# Lattice parameter c and mean nearest-neighbour distance of crystals of space group C222_1

Using SIESTA with PBEsol, lattice parameter c and mean nearest-neighbour distance were calculated for 7 crystals of space group C222_1. The table gives the results.

| crystal | c (Å) | mean nearest-neighbour distance (Å) |
|---|---|---|
| Li2AlGaO4 | 6.39 | 1.830 |
| SrMnO3 | 9.09 | 1.997 |
| In3SbP2 | 6.13 | 2.611 |
| AlGaInAs3 | 5.83 | 2.502 |
| SnPb3C2 | 5.84 | 2.442 |
| GePb3C2 | 5.69 | 2.402 |
| Ba2Si3Ge | 6.57 | 2.695 |

The mean nearest-neighbour distance ranges from 1.830 Å for Li2AlGaO4 to 2.695 Å for Ba2Si3Ge. Here the mean nearest-neighbour distance gives no useful hint about the lattice parameter c.